# The band gaps of crystals that contain gallium compared

Consider the 11 crystals that contain gallium in the table below, whose band gaps have been obtained from AM05 calculations run in VASP. Before these calculations, the structures were relaxed with PBEsol, a different method. Note that the column for the mean atomic mass comes from the formula alone and not from the calculations.

<table>
<tr><th>crystal</th><th>band gap (eV)</th><th>mean atomic mass (u)</th></tr>
<tr><td>ScAl2GaO6 (R3)</td><td>4.75</td><td>26.46</td></tr>
<tr><td>AlGaO3 (R32)</td><td>4.15</td><td>28.94</td></tr>
<tr><td>ScAl3Ga2N6 (Cm)</td><td>3.19</td><td>29.12</td></tr>
<tr><td>ScZnGaO4 (R3m)</td><td>1.82</td><td>34.87</td></tr>
<tr><td>GaInO3 (R32)</td><td>1.69</td><td>46.51</td></tr>
<tr><td>Ga3As2P (P3m1)</td><td>0.85</td><td>65.00</td></tr>
<tr><td>AlGaIn2As2P2 (Fmm2)</td><td>0.76</td><td>67.27</td></tr>
<tr><td>AlGa (Cm)</td><td>0.00</td><td>48.35</td></tr>
<tr><td>NaMgGa2Ge2 (P3m1)</td><td>0.00</td><td>55.33</td></tr>
<tr><td>GaInSb2 (R3m)</td><td>0.00</td><td>107.02</td></tr>
<tr><td>Al3GaS4 (I-42m)</td><td>0.00</td><td>34.86</td></tr>
</table>

If we order the crystals by mean atomic mass, the band gap mostly decreases along the list, so a higher mean atomic mass tends to come with a smaller band gap. One exception is Ga3As2P compared with Al3GaS4. Its mean atomic mass of 65.00 u exceeds the 34.86 u of Al3GaS4, while its band gap of 0.85 eV is larger than the 0.00 eV of Al3GaS4. Among the crystals, 4 contain oxygen. Their mean band gap is 3.10 eV, against 0.69 eV for the others.